The table lists the Young's modulus, elastic constant C44 and mean nearest-neighbour distance of 10 crystals of space group Fm-3m, calculated with PBEsol in GPAW.

```
crystal     Young's modulus (GPa)  C44 (GPa)  mean nearest-neighbour distance (Å)
Cs2NiF6                        18        6.3                               2.0951
Rb2NaYCl6                      28        7.5                               2.8275
Cs2RuCl6                       17        7.8                               2.6006
Cs2NaSbCl6                     28        7.9                               2.8676
Cs2PtI6                        15        8.0                               2.9757
Cs2NaInCl6                     31       10.1                               2.7729
Rb2WCl6                        21       10.3                               2.6073
Cs2NaScCl6                     33       10.8                               2.7388
Cs2LiGaCl6                     35       17.9                               2.6449
SrCaTi2O6                     285      105.7                               2.0977
```

The Young's modulus is highest for SrCaTi2O6, at 285 GPa, and lowest for Cs2PtI6, at 15 GPa. Compared pair by pair, the crystal whose Young's modulus is higher usually has the higher elastic constant C44 too.

The tendency does not hold for Rb2NaYCl6 and Cs2PtI6. Although Rb2NaYCl6 has a higher Young's modulus (28 GPa against 15 GPa), its elastic constant C44 of 7.5 GPa is lower than the 8.0 GPa of Cs2PtI6. For the 7 entries that contain caesium, the mean Young's modulus comes to 25 GPa. The other entries average 111 GPa.